## Calculated density of states near the Fermi level, density and mean nearest-neighbour distance of crystals that contain germanium

This table lists the density of states near the Fermi level, density and mean nearest-neighbour distance of 15 crystals that contain germanium. All values were calculated with PBEsol in Quantum ESPRESSO 7.5.

```
crystal      structure  DOS within 0.2 eV of the Fermi level (states/eV per atom)  density (g/cm³)  mean nearest-neighbour distance (Å)
Si5Ge4C            R3m                                                      0.091            3.880                               2.2424
Si5GeC4             Cm                                                      0.103            3.651                               1.9374
Ru2SiGe         P4/mmm                                                      0.147            9.743                               2.5452
Si5Ge2C3         I-4m2                                                      0.220            3.884                               2.0126
ScAuGe          P6_3mc                                                      0.297            9.568                               2.6591
IrRuSiGe        Pmn2_1                                                      0.319           11.645                               2.4523
TiNiGe2         Pmn2_1                                                      0.414            7.315                               2.4419
Hf2SiGe           Pmmm                                                      0.448           10.747                               2.7083
CoNiRuGe6         P3m1                                                      0.457            7.836                               2.4312
ZrTaGe2           Pmm2                                                      0.478            9.829                               2.7730
CoPdGe2           P2_1                                                      0.505            9.326                               2.3877
Co3RuSi2Ge2         Cm                                                      0.583            7.790                               2.3412
CaNi2Ge2        I4/mmm                                                      0.616            6.267                               2.4916
Fe2SiGe           P2_1                                                      0.872            7.691                               2.3029
Ta3V3GaGe           R3                                                      1.503           11.574                               2.5272
```

As a rule, the mean nearest-neighbour distance is larger where the density is higher. This is a tendency, not a strict law. Compare IrRuSiGe with ScAuGe. Although IrRuSiGe has the higher density (11.645 g/cm³, against 9.568 g/cm³), its mean nearest-neighbour distance of 2.4523 Å is smaller than the 2.6591 Å of ScAuGe. The same happens for CoPdGe2 and CaNi2Ge2. Although CoPdGe2 has a higher density (9.326 g/cm³, against 6.267 g/cm³ for CaNi2Ge2), its mean nearest-neighbour distance is smaller, at 2.3877 Å compared with 2.4916 Å. ZrTaGe2 has the largest mean nearest-neighbour distance in the table, at 2.7730 Å. The smallest mean nearest-neighbour distance belongs to Si5GeC4, at 1.9374 Å.